The volume per atom, formation energy and band gap of 10 crystals of space group P4_2/nmc were calculated with PBEsol in VASP 6.6.1, and the results are collected in the following table. The band gaps here were calculated with PBEsol, which usually gives values smaller than measured ones.

```
crystal  volume per atom (Å³)  formation energy (eV/atom)  band gap (eV)
KClO4                    16.0                     -0.7450          5.518
Ca4OF6                   14.3                     -3.7803          4.840
ZrO2                     11.1                     -3.5435          3.978
Pb2OF2                   19.0                     -1.8863          2.748
TiO2                      9.7                     -3.0487          2.398
Mg3As2                   23.7                     -0.5891          1.192
SnO2                     11.4                     -1.6335          0.889
ZrS2                     20.0                     -1.3992          0.706
TiSe2                    20.6                     -0.7889          0.000
Zn3As2                   20.0                     -0.0875          0.000
```

Of all the crystals in the table, Zn3As2 has the highest formation energy, -0.0875 eV/atom, and Ca4OF6 the lowest, -3.7803 eV/atom. As a rule, though not without exceptions, a larger volume per atom goes together with a higher formation energy in this table. Ca4OF6 and TiO2 go against this tendency. Ca4OF6 has the larger volume per atom (14.3 Å³ against 9.7 Å³), yet its formation energy is lower: -3.7803 eV/atom against -3.0487 eV/atom. For the 6 crystals that contain oxygen, the formation energy averages -2.4396 eV/atom, whereas the remaining crystals have a mean of -0.7162 eV/atom.